Results for point defects in crystals that contain oxygen: outward shift of the neighbours and gap between filled and empty levels

This section reports calculated outward shift of the neighbours and gap between filled and empty levels for 13 point defects in crystals that contain oxygen. All values were obtained with r2SCAN as implemented in VASP 6.6.1.

```
crystal,crystal structure,defect,mean outward shift of neighbours (Å),gap between filled and empty levels (eV)
Hf2SiSnO8,Cmm2,"Si-on-Hf antisite (site 1 of 2), cell of 24 atoms",-0.19,2.95
MgZn3O4,Pm-3m,"O vacancy (next to 6 Zn), cell of 31 atoms",-0.08,2.01
MnAl2O4,spinel,"O vacancy, cell of 27 atoms",-0.07,1.94
Y2TaNbO8,C2,"Nb-on-Y antisite (site 2 of 2), cell of 24 atoms",-0.05,0.37
Mg5ZnO6,P31m,"O vacancy (site 2 of 3), cell of 35 atoms",0.00,2.27
Mg2Zn3O5,Cm,"Zn-on-Mg antisite (site 1 of 2), cell of 30 atoms",0.02,1.94
ZrHf3O8,P-42m,"Hf vacancy (site 1 of 2), cell of 23 atoms",0.03,1.01
KTaO3,cubic perovskite,"K vacancy, cell of 34 atoms",0.03,0.00
HfTiO4,I-4m2,"Hf-on-Ti antisite, cell of 30 atoms",0.08,2.96
GaCuO2,P6_3/mmc,"Ga-on-Cu antisite, cell of 32 atoms",0.08,0.83
InCuO2,R-3m,"In-on-Cu antisite, cell of 28 atoms",0.12,0.42
ScAlO3,R32,"Sc-on-Al antisite, cell of 40 atoms",0.13,4.93
YV2InO8,I-4,"V vacancy (site 2 of 2), cell of 23 atoms",0.25,0.00
```

No crystal in the table exceeds the outward shift of the neighbours of the V vacancy in YV2InO8, which is 0.25 Å, and none falls below that of the Si-on-Hf antisite in Hf2SiSnO8, which is −0.19 Å. No clear relation between the gap between filled and empty levels and the outward shift of the neighbours can be seen in this table.